### The volume per atom, band gap and formation energy of crystals of three elements

We report the calculated volume per atom, band gap and formation energy of 9 crystals of three elements. All values come from PBE+D3(BJ) runs in SIESTA.

```
crystal            volume per atom (Å³)  band gap (eV)  formation energy (eV/atom)
Cs2CdF4 (I4/mmm)                   21.4           4.17                     -2.7632
Cs2CdCl4 (I4/mmm)                  33.6           3.27                     -1.9691
Mg4CdTe5 (R3m)                     33.9           1.85                     -0.6956
CsAgO (I4/mmm)                     27.1           1.46                     -0.8686
CsAuO (I4/mmm)                     26.8           1.44                     -0.9006
AlAgSe2 (I-42d)                    24.7           1.42                     -0.5438
ZnGa2Se4 (Ama2)                    24.2           0.82                     -0.6028
Mg6SiGe2 (Immm)                    21.2           0.39                     -0.2414
Ba2AgSb (Heusler)                  35.0           0.20                     -0.8028
```

Mg6SiGe2 has the highest formation energy in the table at -0.2414 eV/atom, while Cs2CdF4 has the lowest at -2.7632 eV/atom. In most cases, the formation energy is lower where the band gap is larger.

The trend does not hold for AlAgSe2 and Ba2AgSb. Although the band gap of AlAgSe2 is larger (1.42 eV versus 0.20 eV), its formation energy, -0.5438 eV/atom, is higher than that of Ba2AgSb, -0.8028 eV/atom. Mg4CdTe5 and CsAuO break the trend as well: the band gap of Mg4CdTe5 is larger (1.85 eV against 1.44 eV), while its formation energy is higher (-0.6956 eV/atom against -0.9006 eV/atom). The 3 crystals that contain cadmium have a mean formation energy of -1.8093 eV/atom, the others one of -0.6600 eV/atom. PBE+D3(BJ) tends to underestimate band gaps relative to experiment.